Worked example with crystals that contain tellurium and their volume per atom and density

For this exercise we took 10 crystals that contain tellurium and calculated their volume per atom and density with PBE, using VASP 6.6.1. The results are in the table.

```
crystal              volume per atom (Å³)  density (g/cm³)
Cu2Te (I4_1/amd)                     21.0             6.71
ZnBeTeS (R3m)                        21.7             4.47
Ga6SbPTe4 (C2/m)                     24.1             6.20
Ge4Te3Se (R3m)                       27.2             5.74
Ga2GeTe4 (I-4m2)                     28.2             6.08
GeSn2Te2Se (P2_1/m)                  29.5             6.05
CsKTeCl6 (F-43m)                     33.2             2.85
BiSb3Te4Se2 (Pm)                     33.6             6.14
MgHg2Te2Se (I-4m2)                   34.0             6.18
Hg5PbTe5Se (P3m1)                    37.6             7.09
```

The largest volume per atom in the table belonged to Hg5PbTe5Se, with 37.6 Å³, and the smallest to Cu2Te, with 21.0 Å³. Sorting the crystals by volume per atom did not put the density in any clear order. Density follows from two numbers: the mean atomic mass and the volume per atom. With the mass in u and the volume in Å³, their ratio times 1.6605 gives the density in g/cm³. Averaged over the 5 crystals that contain selenium, the volume per atom was 32.4 Å³. Averaged over the others, it was 25.6 Å³. We compared CsKTeCl6 and BiSb3Te4Se2, which had nearly the same volume per atom: 33.2 Å³ and 33.6 Å³. Their density came out clearly different, at 2.85 g/cm³ and 6.14 g/cm³. The volumes we obtained with PBE were likely to be a little larger than measured ones, so the densities were likely a little too low.